### Calculated band gaps for crystals of three elements

For 11 crystals of three elements, the band gaps were calculated with LDA, using VASP. The results are collected in the table that follows. The atomic positions and cell shapes come from a prior relaxation at the PBE+D3(BJ) level. The column for mean atomic mass stands apart from the others, since it is obtained from the formula alone.

| crystal | structure | band gap (eV) | mean atomic mass (u) |
|---|---|---|---|
| ZrMo2O8 | P-3m1 | 3.122 | 37 |
| GaInS2 | R3m | 0.737 | 62 |
| WMo3S8 | Pmm2 | 0.712 | 61 |
| As4Se3S3 | Cm | 0.693 | 63 |
| WSeS | P3m1 | 0.425 | 98 |
| B2PN | Pmm2 | 0.324 | 17 |
| BiSbTe3 | P2_1/m | 0.000 | 143 |
| ReMoSe4 | P-6m2 | 0.000 | 100 |
| Ti5Se8S2 | P-3m1 | 0.000 | 62 |
| TaTeSe | P3m1 | 0.000 | 129 |
| ZrTiTe4 | P2/m | 0.000 | 108 |

Those 3 crystals that contain molybdenum average 1.278 eV in band gap, while the remaining ones average 0.272 eV. Broadly speaking, band gap and mean atomic mass move in opposite directions in this table. The trend fails for GaInS2 against B2PN: GaInS2 leads in band gap (0.737 eV against 0.324 eV), but its mean atomic mass is higher (62 u against 17 u). A further departure from the trend concerns WSeS and Ti5Se8S2. Although the band gap of WSeS is larger, at 0.425 eV compared with 0.000 eV, its mean atomic mass is higher, with 98 u against 62 u for Ti5Se8S2.

It is worth bearing in mind that LDA tends to underestimate band gaps relative to measurement.